### Comparison of band gap, mean nearest-neighbour distance and formation energy across crystals of space group Pma2

For 14 crystals of space group Pma2, the band gap, mean nearest-neighbour distance and formation energy were calculated with rev-vdW-DF2, using VASP, and the results are collected in the following table.

| crystal | band gap (eV) | mean nearest-neighbour distance (Å) | formation energy (eV/atom) |
|---|---|---|---|
| BaSnO2 | 1.7 | 2.2099 | -2.1305 |
| BaPbO2 | 1.7 | 2.3482 | -2.0541 |
| Na2TeO3 | 2.5 | 2.0420 | -1.5741 |
| SnPbO2 | 1.5 | 2.1692 | -1.3388 |
| GeSnO2 | 1.8 | 1.9937 | -1.3257 |
| LiInO | 0.0 | 1.9718 | -1.2882 |
| In2TeO3 | 0.0 | 2.1020 | -0.9525 |
| CuBiO2 | 1.0 | 1.9865 | -0.8265 |
| Ag2TeO3 | 1.3 | 2.1113 | -0.6120 |
| InCuO | 0.0 | 1.9741 | -0.5666 |
| InAgO | 0.0 | 2.1496 | -0.4378 |
| Au2TeO3 | 0.7 | 2.0004 | -0.4159 |
| InAuO | 0.0 | 2.1097 | -0.3509 |
| GeSnSe2 | 0.4 | 2.6890 | -0.3407 |

Averaged over the 5 crystals that contain indium, the band gap comes to 0.0 eV, against 1.4 eV for the crystals that do not. Crystals with a higher formation energy are generally found to have a smaller band gap, although the trend is not followed in every case.

If Au2TeO3 is compared with LiInO, the tendency is seen to be reversed. The formation energy of Au2TeO3 (-0.4159 eV/atom) is higher than that of LiInO (-1.2882 eV/atom), whereas its band gap (0.7 eV) is larger than that of LiInO (0.0 eV). A further exception is given by GeSnSe2 and In2TeO3: GeSnSe2 has the higher formation energy (-0.3407 eV/atom against -0.9525 eV/atom), yet its band gap of 0.4 eV is larger than the 0.0 eV found for In2TeO3.